## On the distance to the site's neighbours, change in volume per atom and substitution energy of point defects in crystals that contain oxygen

The table below collects the distance to the site's neighbours, change in volume per atom and substitution energy of 12 point defects in crystals that contain oxygen, all of which were calculated with PET-OMat-S in UPET.

```
crystal,crystal structure,defect,mean distance to neighbours (Å),change in volume (%),substitution energy (eV)
La2CuO4,I4/mmm,"Te-doped, cell of 35 atoms",2.1679,2.56,0.050
Mg2ZnCdO4,P4/mmm,"Cu-doped, cell of 32 atoms",2.2691,0.40,4.785
Ag2O,CdI2 type,"Hg-doped, cell of 27 atoms",2.3616,1.09,-0.263
SiO2,P6_322,"Sn-doped, cell of 36 atoms",1.9355,3.42,4.724
Ba2NaOsO6,Fm-3m,"Cs-doped, cell of 40 atoms",3.0791,1.37,3.080
ScAlO3,Pnma,"Y-doped, cell of 40 atoms",2.3656,1.31,-0.086
TiO2,P4_2/mnm,"Hf-doped, cell of 24 atoms",2.0717,3.01,-1.427
Zn3CdO4,Cm,"In-doped, cell of 32 atoms",2.1160,2.09,0.329
SrSnB2O6,R-3,"In-doped, cell of 40 atoms",2.1771,1.27,1.494
SiGeN2O,P2_1,"Sb-doped, cell of 30 atoms",2.0486,2.80,3.014
MgZnSnO4,Imma,"Bi-doped, cell of 28 atoms",2.2579,2.55,2.726
Mg2ZnO3,P2/m,"Au-doped, cell of 48 atoms",2.3212,2.06,4.869
```

The distance to the site's neighbours and the change in volume per atom tend to run in opposite directions here: a larger distance to the site's neighbours usually goes together with a smaller change in volume per atom. The comparison between Cs-doped Ba2NaOsO6 and Cu-doped Mg2ZnCdO4 does not fit this picture. The distance to the site's neighbours of Cs-doped Ba2NaOsO6 is 3.0791 Å, larger than the 2.2691 Å of Cu-doped Mg2ZnCdO4, but the change in volume per atom of Cs-doped Ba2NaOsO6 is larger, at 1.37 % compared with 0.40 %. A further exception is found for Au-doped Mg2ZnO3 and In-doped SrSnB2O6. Of the two, Au-doped Mg2ZnO3 has the larger distance to the site's neighbours (2.3212 Å against 2.1771 Å), yet its change in volume per atom of 2.06 % is larger than the 1.27 % of In-doped SrSnB2O6.

Here the defects carry no charge, and their energies are defined with respect to atoms exchanged with the pure elements.